### Comparing band gap and volume per atom across crystals of space group Pmn2_1

In this example we look at 15 crystals of space group Pmn2_1. For each of them the table gives the band gap and volume per atom, all calculated with PBE using VASP 6.6.1.

| crystal | band gap (eV) | volume per atom (Å³) |
|---|---|---|
| ScAl3N4 | 3.7 | 11.5 |
| Be3CdS4 | 3.2 | 16.9 |
| LuAl3N4 | 3.2 | 12.0 |
| Be4TeSe3 | 2.9 | 18.7 |
| Be3CdSe4 | 2.5 | 20.0 |
| Mg3CdSe4 | 2.0 | 27.5 |
| Be3CdTe4 | 1.8 | 25.6 |
| Zn3BeTe4 | 1.6 | 27.6 |
| Al3BP4 | 1.3 | 18.3 |
| BeCd3Te4 | 1.1 | 32.2 |
| GeSn2O3 | 0.9 | 18.2 |
| Si4BN3 | 0.8 | 13.4 |
| Al4BSbP2 | 0.0 | 20.9 |
| Ti2SeS | 0.0 | 16.4 |
| Si3C | 0.0 | 14.5 |

For these crystals, the band gap varies without any clear link to the volume per atom. The series Be3CdS4 3.2 eV, Be3CdSe4 2.5 eV, Be3CdTe4 1.8 eV replaces one element by the next one down its group, and the band gap decreases with each replacement. It can also help to split the table into groups. The 3 crystals that contain boron have a mean band gap of 0.7 eV, while the rest have a mean of 1.9 eV.